### Table of minimum direct gap, ionisation energy and mean nearest-neighbour distance for films with (100) faces that contain sulfur

The table lists the minimum direct gap, ionisation energy and mean nearest-neighbour distance of 14 films with (100) faces that contain sulfur, calculated with r2SCAN in the unnamed code.

| crystal | crystal structure | film | minimum direct gap (eV) | ionisation energy (eV) | mean nearest-neighbour distance (Å) |
|---|---|---|---|---|---|
| InTlS2(100) | I4/mcm | 7.7 Å | 1.724 | 6.33 | 2.676 |
| Cd6TeS5(100) | C2 | 18.9 Å | 1.550 | 5.93 | 2.542 |
| Cd3SeS2(100) | Imm2 | 4.2 Å | 2.420 | 6.14 | 2.483 |
| Mg2ZnCd2S5(100) | Imm2 | 8.0 Å | 2.727 | 6.36 | 2.392 |
| SrAlGaS4(100) | P4/nbm | 11.0 Å | 3.342 | 6.67 | 2.382 |
| SrS3(100) | Aea2 | 16.9 Å | 1.372 | 4.61 | 2.304 |
| Sr2ZnCu2S2O2(100) | I4/mmm | 6.0 Å | 0.655 | 3.76 | 2.240 |
| Ag2S3(100) | Fdd2 | 6.0 Å | 1.315 | 5.76 | 2.220 |
| BeAg2SnS4(100) | I-4 | 5.6 Å | 2.398 | 5.82 | 2.206 |
| InAg2BS4(100) | I-4 | 8.3 Å | 1.628 | 5.80 | 2.118 |
| Zr5Ti5S2O18(100) | – | 10 Å, S at the surface | 2.730 | 7.49 | 1.959 |
| CaSO4(100) | Cmcm | 3.5 Å | 5.878 | 7.46 | 1.626 |
| HgSO4(100) | Pmn2_1 | 13.1 Å | 2.391 | 7.84 | 1.610 |
| CdSO4(100) | Pmn2_1 | 13.0 Å | 4.044 | 7.92 | 1.603 |

At 5.878 eV, the minimum direct gap of CaSO4(100) is the largest in the table. At 0.655 eV, that of Sr2ZnCu2S2O2(100) is the smallest. Crystals with a larger minimum direct gap mostly have a higher ionisation energy as well. One exception is Mg2ZnCd2S5(100). Its minimum direct gap is larger than that of HgSO4(100), 2.727 eV against 2.391 eV, but its ionisation energy is lower, 6.36 eV against 7.84 eV. BeAg2SnS4(100) and HgSO4(100) have nearly the same minimum direct gap, 2.398 eV and 2.391 eV, but clearly different ionisation energies, 5.82 eV and 7.84 eV.